# Volume per atom and formation energy of crystals that contain germanium

For 16 crystals that contain germanium, the volume per atom and formation energy were obtained from r2SCAN calculations carried out with the unnamed plane-wave code, and the results are collected in the following table. The mean atomic mass is obtained from the formula, not from the computational results.

\begin{tabular}{lrrrr}
\hline
crystal & structure & volume per atom (Å³) & mean atomic mass (u) & formation energy (eV/atom) \\
\hline
Mg4Si2GeSnN8 & P1 & 11.643 & 29 & -0.9689 \\
NiPdGe2 & Pmn2\_1 & 14.794 & 78 & -0.2985 \\
Co4SiGe & P-6m2 & 10.752 & 56 & -0.0422 \\
PdPt3SiGe3 & Pm & 16.041 & 117 & -0.5135 \\
SiGeO4 & P2 & 13.067 & 27 & -2.3808 \\
Cu2GeO3 & Imm2 & 11.844 & 41 & -0.9667 \\
GePb & zinc blende & 31.982 & 140 & 0.2233 \\
Si2GeSnO8 & Imm2 & 9.244 & 31 & -2.2544 \\
Zr2TiGeO8 & I-4 & 10.616 & 36 & -3.1730 \\
Si6GeSnO16 & C2 & 14.915 & 26 & -2.6509 \\
Cr2MoGe6 & C222 & 14.140 & 71 & 0.1588 \\
MgZnGeS4 & Imma & 19.619 & 42 & -0.7557 \\
MgCo6Si5Ge & P-6m2 & 11.810 & 45 & -0.2937 \\
CuGeSN & P6\_3mc & 20.245 & 46 & 0.6667 \\
IrGeP & Pmn2\_1 & 15.915 & 99 & -0.5361 \\
K2Ag2SiGeO6 & C2 & 14.489 & 41 & -1.6753 \\
\hline
\end{tabular}

Of all the entries, CuGeSN shows the highest formation energy (0.6667 eV/atom) and Zr2TiGeO8 the lowest (-3.1730 eV/atom). A higher mean atomic mass is usually accompanied by a higher formation energy in this table. Not every crystal fits. PdPt3SiGe3 has a higher mean atomic mass than CuGeSN (117 u against 46 u), but a lower formation energy (-0.5135 eV/atom against 0.6667 eV/atom). The 6 crystals that contain oxygen have a mean formation energy of -2.1835 eV/atom, compared with -0.2360 eV/atom for the others.